The table lists the Fermi velocities of 11 crystals that contain ruthenium, which we calculate with PBE in Elk. We take the crystal structures as relaxed with PBEsol and do not relax them again. The formula fixes the mean atomic mass, so this column is not a calculated result.

\begin{tabular}{lrr}
\hline
crystal & mean Fermi velocity (×10⁵ m/s) & mean atomic mass (u) \\
\hline
RuWN2 (R-3m) & 5.455 & 78.23 \\
CoRuSi2 (P4/mmm) & 3.922 & 54.04 \\
TiNbPtRu (P4mm) & 3.513 & 109.23 \\
TiRu2Mo (P4/mmm) & 4.402 & 86.49 \\
TaAgPtRu (F-43m) & 4.722 & 146.24 \\
RuW (WC type) & 5.155 & 142.45 \\
NiIrRu2 (P2/m) & 3.889 & 113.26 \\
FeRu2Sn (Heusler) & 3.733 & 94.17 \\
AlAgPtRu (F-43m) & 3.394 & 107.75 \\
TaRuN2 (P-6m2) & 2.576 & 77.51 \\
NbAlPtRu (P4mm) & 3.911 & 104.01 \\
\hline
\end{tabular}

We find no clear connection between the Fermi velocity and the mean atomic mass here. CoRuSi2 and NiIrRu2 have nearly the same Fermi velocity (3.922 ×10⁵ m/s and 3.889 ×10⁵ m/s), but clearly different values of the mean atomic mass (54.04 u and 113.26 u).